# Crystals of space group Amm2 that contain nitrogen: computed Young's modulus, density and volume per atom

Here are the calculated Young's modulus, density and volume per atom for 6 crystals of space group Amm2 that contain nitrogen, obtained with PBE in VASP 6.6.1. For completeness: the mean atomic mass is derived from the formula alone.

| crystal | Young's modulus (GPa) | mean atomic mass (u) | density (g/cm³) | volume per atom (Å³) |
|---|---|---|---|---|
| TaW2CN2 | 578.47 | 98.11 | 15.3 | 10.62 |
| TaNbN2 | 561.18 | 75.47 | 11.7 | 10.74 |
| Ta2WCN2 | 458.03 | 97.63 | 14.1 | 11.51 |
| Ta2NbCN2 | 421.73 | 82.47 | 11.6 | 11.82 |
| Zr3TiN2 | 235.88 | 58.26 | 6.3 | 15.26 |
| Sc2TaNbN4O2 | 100.20 | 45.18 | 4.5 | 16.55 |

The Young's modulus is highest for TaW2CN2 (578.47 GPa) and lowest for Sc2TaNbN4O2 (100.20 GPa). The order by Young's modulus is the exact reverse of the order by volume per atom, without exception. Split the table by whether the crystals contain carbon: the 3 that do average 486.08 GPa in Young's modulus, the others 299.09 GPa.